### Crystals of three elements: calculated density and formation energy

This table collects our r2SCAN results for the density and formation energy of 6 crystals of three elements. We run all calculations in the unnamed plane-wave code.

| crystal | density (g/cm³) | formation energy (eV/atom) |
|---|---|---|
| TaWN2 (P-6) | 14.601 | -0.7771 |
| GaAlN2 (Cm) | 4.755 | -1.1381 |
| Ca2InN (Cmcm) | 3.950 | -0.8390 |
| Sc3GaN4 (Fmmm) | 4.936 | -1.6413 |
| LiTiS2 (P-3m1) | 3.111 | -1.6511 |
| AlIn3Se4 (Pm-3m) | 5.905 | -0.4754 |

The density is highest for TaWN2, at 14.601 g/cm³, and lowest for LiTiS2, at 3.111 g/cm³. Crystals with a higher formation energy mostly have a higher density as well. Ca2InN and Sc3GaN4 go against this tendency: Ca2InN has the higher formation energy (-0.8390 eV/atom against -1.6413 eV/atom), yet its density is lower, 3.950 g/cm³ against 4.936 g/cm³.